This table gives the work function and density of states near the Fermi level of 9 single layers. Every value was computed with rSCAN using GPAW 26.7.0. Geometries come from an earlier relaxation with PBEsol.

```
crystal	work function (eV)	DOS within 0.2 eV of the Fermi level (states/eV per atom)
NbWSe2S2	5.845	0.561
TaWSe2S2	5.782	0.513
VWSe2S2	5.739	0.575
NbSe2	5.703	0.854
PdBr2	5.558	2.036
WSnSe4	5.340	0.370
ZrTiPTe2	5.147	0.398
FeBr2	5.096	0.719
ReMoSe4	4.471	0.410
```

Sorted by density of states near the Fermi level, the crystals fall in no recognizable order of work function. Among all entries, NbWSe2S2 shows the largest work function (5.845 eV) and ReMoSe4 the smallest (4.471 eV).